Computed volume per atom and Poisson's ratio across crystals with the Heusler structure

We ran PET-OMat-S calculations in UPET for 9 crystals with the Heusler structure, and the table shows the resulting volume per atom and Poisson's ratio.

```
crystal	volume per atom (Å³)	Poisson's ratio
LiNi2Si	10.55	0.332
FeCo2Si	11.08	0.341
MnAlFe2	11.47	0.271
AlGaCo2	11.76	0.303
MnCo2Ge	11.79	0.305
FeCo2Ge	11.79	0.333
FeCo2Sn	13.42	0.366
Al2CuRh	13.45	0.349
Ni2AgSn	14.71	0.406
```

The Poisson's ratio spans from 0.271 for MnAlFe2 up to 0.406 for Ni2AgSn. On the whole, Poisson's ratio and volume per atom rise together here: a higher Poisson's ratio usually comes with a larger volume per atom. An example that goes the other way: the Poisson's ratio of FeCo2Si (0.341) is higher than that of MnCo2Ge (0.305), and still FeCo2Si has a smaller volume per atom, 11.08 Å³ compared with 11.79 Å³. The 3 crystals that contain aluminium have a mean Poisson's ratio of 0.308. The others average 0.347. In the series FeCo2Si 0.341, FeCo2Ge 0.333, FeCo2Sn 0.366, only one element changes, moving down its group, but the Poisson's ratio does not move in one direction throughout.